Table entries give the formation energy and net spin moment per atom for 14 crystals that contain iron. These values come from WC calculations carried out in SIESTA. Mean atomic masses are taken from the formula of each crystal.

\begin{tabular}{lrrrr}
\hline
crystal & structure & mean atomic mass (u) & formation energy (eV/atom) & net moment per atom (μB) \\
\hline
FeTe & rock salt & 91.7 & 0.55 & 1.5 \\
TaFe3 & Fm-3m & 87.1 & -0.11 & 1.3 \\
FeRh & CsCl type & 79.4 & -0.03 & 2.1 \\
MnFeCo3Pd3 & R-3m & 75.9 & 0.05 & 1.6 \\
TaFeGePbO6 & F-43m & 61.3 & -1.74 & 0.5 \\
AlFeBi2O6 & R3 & 59.7 & -1.83 & 0.5 \\
FeCo3 & Cu3Au type & 58.2 & 0.02 & 1.8 \\
FeNi3 & Pmmm & 58.0 & -0.06 & 1.1 \\
FeNi & P2/m & 57.3 & -0.03 & 1.6 \\
AlFe2Co3 & P-3m1 & 52.6 & -0.26 & 1.6 \\
TiFeRuBiO6 & R3 & 51.0 & -1.63 & 0.5 \\
Sr2TaFeO6 & P4/mmm & 50.8 & -2.90 & 0.4 \\
Sc2FeRuO6 & R3 & 34.3 & -2.48 & 0.4 \\
FeHO2 & Pmn2\_1 & 22.2 & -1.30 & 0.2 \\
\hline
\end{tabular}

In general, the formation energy rises with the net spin moment per atom, though not in every case. FeRh and FeTe run against this tendency. FeRh has the larger net spin moment per atom (2.1 μB against 1.5 μB), yet its formation energy is lower (-0.03 eV/atom against 0.55 eV/atom). The net spin moment per atom ranges from 0.2 μB for FeHO2 to 2.1 μB for FeRh.